## Computed defect formation energy and gap between filled and empty levels of point defects in crystals that contain zinc

The table below holds calculated values of defect formation energy and gap between filled and empty levels for 18 point defects in crystals that contain zinc. All of them come from PBEsol runs in Quantum ESPRESSO 7.5.

\begin{tabular}{lrrrr}
\hline
crystal & crystal structure & defect & defect formation energy (eV) & gap between filled and empty levels (eV) \\
\hline
ZnSnO3 & R32 & Zn vacancy, cell of 39 atoms & 5.8 & 0.00 \\
Mg3ZnO4 & Pmm2 & O vacancy (site 1 of 4), +0.75\% biaxial strain in the (010) plane, cell of 31 atoms & 5.3 & 1.73 \\
MgZn3O4 & Pm-3m & O vacancy (next to 2 Mg and 4 Zn), cell of 31 atoms & 4.8 & 1.43 \\
MgZn2BeS4 & R3m & S vacancy (next to 3 Be and 1 Mg), cell of 31 atoms & 4.6 & 0.89 \\
ZnH4SeN2 & P2\_1 & Zn-on-Se antisite, cell of 32 atoms & 4.3 & 0.00 \\
ZnCd3S4 & Cm & S-on-Cd antisite (site 2 of 3), cell of 32 atoms & 2.8 & 0.94 \\
ZnSiN2 & R-3m & Si-on-Zn antisite, cell of 28 atoms & 2.2 & 0.75 \\
ZnCdTe2 & P3m1 & Cd vacancy, cell of 35 atoms & 2.0 & 0.00 \\
ZnGa2S4 & I-4 & S interstitial, cell of 36 atoms & 1.9 & 1.82 \\
HgZnTe2 & P-4m2 & Zn interstitial, cell of 33 atoms & 1.7 & 0.00 \\
ZnIn4CdO8 & F-43m & O interstitial, cell of 29 atoms & 1.5 & 0.28 \\
RbZn4As3 & P4/mmm & As vacancy (8-fold site), cell of 31 atoms & 1.4 & 0.00 \\
ZnHg4Te5 & R3m & Te vacancy (site 2 of 5), cell of 29 atoms & 1.4 & 0.06 \\
Zn2CdHg3Te6 & P3m1 & Hg vacancy (site 1 of 3), cell of 35 atoms & 1.4 & 0.00 \\
HfZn4SiO8 & I-4 & Hf interstitial, cell of 29 atoms & 1.2 & 0.59 \\
ZnGeN2 & R3m & N vacancy (next to 1 Ge and 3 Zn), cell of 27 atoms & 1.1 & 0.00 \\
Zn2SeS & P-4m2 & Se-on-S antisite, −0.8\% biaxial strain in the (001) plane, cell of 32 atoms & 0.3 & 1.54 \\
MgZnO2 & P4/mmm & Mg-on-Zn antisite, −0.75\% biaxial strain in the (001) plane, cell of 32 atoms & -2.8 & 1.88 \\
\hline
\end{tabular}

Knowing the defect formation energy tells us little about the gap between filled and empty levels here. The defect formation energy peaks at 5.8 eV for the Zn vacancy in ZnSnO3 and bottoms out at -2.8 eV for the Mg-on-Zn antisite in MgZnO2.